The volume per atom and minimum direct gap given here for 17 crystals of space group R-3m were calculated, with WC as the method and SIESTA as the code. The mean atomic mass is not a result of the calculations. It follows directly from the formula.

```
crystal	volume per atom (Å³)	minimum direct gap (eV)	mean atomic mass (u)
RbLaSe2	33.264	2.49	96
KLaSe2	31.579	2.51	84
RbYS2	26.600	2.81	60
Ba2SO	25.754	2.05	81
Sn2SeS3	24.267	0.55	69
AlAgSe2	22.870	1.25	73
SiGe	21.713	0.41	50
Si7Ge	20.729	0.99	34
Na7AgO4	20.083	1.11	28
RbLaO2	19.212	3.37	64
RbYO2	16.785	3.73	52
K4LiF5	16.622	6.19	26
KYO2	15.773	4.21	40
Sc3Zn2GaO8	11.512	2.99	33
Sc5Al2N7	10.422	1.23	27
AlCuO2	9.930	2.63	31
Zn2Al3GaO8	9.811	3.58	29
```

The volume per atom and the mean atomic mass broadly follow each other in this table: where one is larger, the other is mostly higher. Compare Na7AgO4 and KYO2: Na7AgO4 has a larger volume per atom, 20.083 Å³ against 15.773 Å³, and still its mean atomic mass of 28 u is lower than the 40 u of KYO2. Splitting the table helps here: 4 crystals contain selenium, with a mean volume per atom of 27.995 Å³, while the other crystals average 17.304 Å³. At the top of the range in volume per atom sits RbLaSe2 with 33.264 Å³, and at the bottom Zn2Al3GaO8 with 9.811 Å³.